**Extinction coefficient at 193 nm, extinction coefficient at 589 nm, mean nearest-neighbour distance and median optical transition energy: calculated values for crystals of three elements**

The table lists the extinction coefficient at 193 nm, extinction coefficient at 589 nm, mean nearest-neighbour distance and median optical transition energy of 7 crystals of three elements, calculated with HSE06 in VASP.

```
crystal          structure  extinction coefficient at 193 nm  extinction coefficient at 589 nm  mean nearest-neighbour distance (Å)  median optical transition energy (eV)
CdGeP2               I-42d                              2.54                             0.115                               2.3920                                    4.9
Mg2HgAs2              P3m1                              2.50                             1.135                               2.7179                                    3.5
CaAg2S2              P-3m1                              1.50                             0.181                               2.6807                                    6.6
CaHF                P4_222                              0.34                             0.000                               2.3605                                   10.6
Mg5HgO6              P-6m2                              0.28                             0.113                               2.0603                                   10.0
Si5SnN8                 Pm                              0.25                             0.000                               1.7450                                   11.1
LaAlO3    cubic perovskite                              0.03                             0.000                               2.0447                                   11.1
```

Sorted by mean nearest-neighbour distance, the crystals fall roughly into the reverse order by median optical transition energy. A larger mean nearest-neighbour distance usually comes with a lower median optical transition energy. The tendency does not hold for CaAg2S2 and CdGeP2. The mean nearest-neighbour distance of CaAg2S2, 2.6807 Å, is larger than that of CdGeP2, 2.3920 Å, but its median optical transition energy, 6.6 eV, is higher than the 4.9 eV of CdGeP2. Similar mean nearest-neighbour distances do not imply similar median optical transition energies. CdGeP2 has a mean nearest-neighbour distance of 2.3920 Å and CaHF one of 2.3605 Å, yet their median optical transition energies are 4.9 eV and 10.6 eV.